Crystals of space group I4/m: calculated elastic constant C44 and shear modulus

In the table below are the elastic constant C44 and shear modulus of 13 crystals of space group I4/m. These values were not taken from elsewhere but calculated by us with PET-OMAD-S in UPET.

```
crystal   C44 (GPa)  shear modulus (GPa)
Re5As4           59                   55
Sc4AlN5         167                  158
Cs5Br4Cl          3                    6
Y5AuTe4          14                   28
Nb4C5           139                  167
Mg5TeS4          43                   44
Ni4W            137                   98
ScAu4            67                   46
Nb4CN4          113                  140
ScAg4            69                   42
Sc4InN5         143                  135
Hf5CN4          133                  166
TiW4             95                   93
```

On the whole, crystals with a higher shear modulus also tend to have a higher elastic constant C44, although the trend is not without exceptions. The comparison between Hf5CN4 and Sc4InN5 runs the other way. Although the shear modulus of Hf5CN4 is higher, at 166 GPa against 135 GPa, its elastic constant C44 is lower, at 133 GPa against 143 GPa. On average, the elastic constant C44 is 139 GPa among the 4 crystals that contain nitrogen, compared with 70 GPa among the rest of the table. The highest elastic constant C44 in the table belongs to Sc4AlN5 (167 GPa), and the lowest to Cs5Br4Cl (3 GPa).